# Calculated change in volume per atom, distance to the site's neighbours and maximum gap near the Fermi level of point defects in crystals that contain nitrogen

With VASP 6.6.1, the change in volume per atom, distance to the site's neighbours and maximum gap near the Fermi level were computed at the PBEsol level for 6 point defects in crystals that contain nitrogen, which are collected in the following table.

<table>
<tr><th>crystal</th><th>crystal structure</th><th>defect</th><th>change in volume (%)</th><th>mean distance to neighbours (Å)</th><th>max. gap near the Fermi level (eV)</th></tr>
<tr><td>BN</td><td>wurtzite</td><td>Zn-doped, cell of 36 atoms</td><td>4.40</td><td>1.8351</td><td>4.7</td></tr>
<tr><td>Si3Ge3N8</td><td>P-6</td><td>12.5% O</td><td>3.65</td><td>1.9359</td><td>2.3</td></tr>
<tr><td>Sc4AlN5</td><td>R-3m</td><td>Cd-doped, cell of 40 atoms</td><td>2.25</td><td>2.2806</td><td>0.2</td></tr>
<tr><td>Ga3InN4</td><td>P3m1</td><td>Cd-doped, cell of 32 atoms</td><td>2.16</td><td>2.1697</td><td>0.6</td></tr>
<tr><td>Sr2NCl</td><td>R-3m</td><td>C-doped, +1% biaxial strain in the (0001) plane, cell of 28 atoms</td><td>0.32</td><td>2.6809</td><td>0.9</td></tr>
<tr><td>ZnSiN2</td><td>R-3m</td><td>Li-doped, cell of 28 atoms</td><td>-1.03</td><td>2.2019</td><td>2.7</td></tr>
</table>

At the upper end of the range of distance to the site's neighbours lies C-doped Sr2NCl with 2.6809 Å. At the lower end lies Zn-doped BN with 1.8351 Å. The change in volume per atom and the distance to the site's neighbours largely run in opposite directions: the larger the distance to the site's neighbours, the smaller the change in volume per atom in most cases. An exception to this tendency is Cd-doped Sc4AlN5: its distance to the site's neighbours is larger than that of Cd-doped Ga3InN4 (2.2806 Å against 2.1697 Å), yet its change in volume per atom is larger (2.25 % against 2.16 %). A similar distance to the site's neighbours does not imply a similar change in volume per atom, as seen for Cd-doped Ga3InN4 (2.1697 Å, 2.16 %) and Li-doped ZnSiN2 (2.2019 Å, -1.03 %).